**Calculated distance to the site's neighbours and change in volume per atom of point defects in crystals that contain sulfur**

For 9 point defects in crystals that contain sulfur, the distance to the site's neighbours and change in volume per atom were calculated with vdW-DF-cx, using SIESTA 5.4.2, and are collected in the table.

```
crystal	crystal structure	defect	mean distance to neighbours (Å)	change in volume (%)
TaMoSe2S2	P3m1	25% Cl, −1.5% biaxial strain in the (0001) plane	2.553	0.31
Zn3HgS4	P3m1	5.56% Au	2.480	0.31
SnSeS	P3m1	25% Sb	2.795	0.54
CdS	wurtzite	As-doped, cell of 36 atoms	2.582	0.68
HfS2	CdI2 type	Br-doped, cell of 27 atoms	2.777	0.82
TaMoS4	P-6m2	Nb-doped, cell of 24 atoms	2.460	1.26
Li3NbS4	P-43m	4.17% Ga	2.571	1.64
CrMoS4	P-6m2	25% As	2.572	3.49
TaS2	CdI2 type	25% Bi	2.708	11.87
```

Within this set, the distance to the site's neighbours and the change in volume per atom vary without a clear connection. A mean change in volume per atom of 4.48 % is found for the 3 crystals that contain tantalum. For the others, the mean is 1.25 %.